Lattice parameter a and band gap for a set of crystals of space group P-4m2 that contain phosphorus

For 7 crystals of space group P-4m2 that contain phosphorus, the lattice parameter a and band gap were calculated with rev-vdW-DF2 in CP2K and collected in the table below.

| crystal | a (Å) | band gap (eV) |
|---|---|---|
| In2AsP | 4.2904 | 0.00 |
| GaInP2 | 4.0392 | 0.61 |
| Al2SbP | 4.1378 | 0.65 |
| Ga2AsP | 3.9756 | 0.66 |
| Al2Ga2As3P | 4.0231 | 0.96 |
| AlInP2 | 4.0370 | 1.51 |
| GaAlP2 | 3.8908 | 1.62 |

- Where the lattice parameter a was larger, the band gap was mostly smaller.
- An example that did not follow was AlInP2 against Ga2AsP. The lattice parameter a was 4.0370 Å for AlInP2 and 3.9756 Å for Ga2AsP, yet the band gap of AlInP2 (1.51 eV) was larger than that of Ga2AsP (0.66 eV).
- A close match in lattice parameter a (4.0392 Å for GaInP2, 4.0370 Å for AlInP2) did not carry over to the band gap, which was 0.61 eV and 1.51 eV respectively.
- The largest lattice parameter a in the table belonged to In2AsP (4.2904 Å), the smallest to GaAlP2 (3.8908 Å).
- Of the crystals in the table, 4 contain gallium. Their mean lattice parameter a was 3.9822 Å, against 4.1551 Å for the others.